Crystals that contain chlorine: volume per atom, density and effective electron mass

Calculated values of volume per atom, density and effective electron mass are reported here for 18 crystals that contain chlorine. All calculations used PBE+D3(BJ) as implemented in SIESTA.

| crystal | structure | volume per atom (Å³) | density (g/cm³) | electron mass (mₑ) |
|---|---|---|---|---|
| Cs3BrCl2 | P-6m2 | 43.633 | 3.5 | 0.39 |
| CsSnI2Cl | Pmmm | 41.645 | 4.3 | 0.79 |
| Rb3BrCl2 | P-6m2 | 37.410 | 3.0 | 0.41 |
| BaCl2 | fluorite | 32.528 | 3.5 | 0.33 |
| KSr2AsCl2 | P-6m2 | 31.115 | 3.2 | 0.27 |
| CaBrCl | P2/m | 29.651 | 2.9 | 0.80 |
| KPb2PCl2 | P-6m2 | 28.825 | 5.3 | 0.57 |
| CaCl2 | R-3m | 26.683 | 2.3 | 0.85 |
| CdCl2 | R-3m | 24.693 | 4.1 | 0.36 |
| InAuCl4 | C2/m | 24.330 | 5.2 | 0.47 |
| GaAgCl4 | C2/m | 23.223 | 3.8 | 0.49 |
| GaAuCl4 | C2/m | 23.214 | 4.9 | 0.40 |
| In2NCl | R3m | 22.477 | 5.2 | 0.34 |
| Bi2IClO2 | Pmn2_1 | 22.179 | 7.6 | 0.59 |
| NaCl | rock salt | 21.916 | 2.2 | 0.40 |
| ZnCl2 | R-3m | 21.159 | 3.6 | 0.37 |
| LiAgCl2 | R-3m | 18.765 | 4.1 | 0.39 |
| Li5BrCl4 | I4/mmm | 16.792 | 2.5 | 0.38 |

- The largest effective electron mass in the table belongs to CaCl2 (0.85 mₑ), the smallest to KSr2AsCl2 (0.27 mₑ).
- Within this set, effective electron mass does not follow volume per atom in any clear way.
- In2NCl and Bi2IClO2 have nearly the same volume per atom (22.477 Å³ and 22.179 Å³) but clearly different effective electron masses (0.34 mₑ and 0.59 mₑ).